Runs with PBEsol in Quantum ESPRESSO give the density of states near the Fermi level and formation energy of 13 crystals of space group Immm shown below. The mean atomic mass is not a calculated result. It follows from the formula.

\begin{tabular}{lrrr}
\hline
crystal & DOS within 0.2 eV of the Fermi level (states/eV per atom) & formation energy (eV/atom) & mean atomic mass (u) \\
\hline
Mg2CuO3 & 0.113 & -1.808 & 27 \\
Ca2CuO3 & 0.116 & -2.272 & 32 \\
NiRu2Si6 & 0.352 & -0.432 & 48 \\
NiPt2Si6 & 0.271 & -0.465 & 69 \\
NiAsSe & 0.410 & -0.090 & 71 \\
TaVSi2 & 0.582 & -0.323 & 72 \\
Ta2VC3 & 0.426 & -0.597 & 75 \\
GaIn2As2P & 0.530 & -0.029 & 80 \\
ZrHf2C3 & 0.145 & -0.990 & 81 \\
Ta2NbC3 & 0.314 & -0.682 & 82 \\
TaNbSi2 & 0.468 & -0.351 & 83 \\
Ba3Al2Pb2 & 0.386 & -0.447 & 126 \\
K2Au3 & 0.208 & -0.248 & 134 \\
\hline
\end{tabular}

Across the table, densities of states near the Fermi level and formation energies mostly rise together. Exceptions exist, among them Ta2VC3 and K2Au3. The density of states near the Fermi level of Ta2VC3 is higher (0.426 states/eV per atom versus 0.208 states/eV per atom), while its formation energy is lower (-0.597 eV/atom versus -0.248 eV/atom). Crystals that contain tantalum (4 in the table) average 0.448 states/eV per atom in density of states near the Fermi level, against 0.281 states/eV per atom for the others.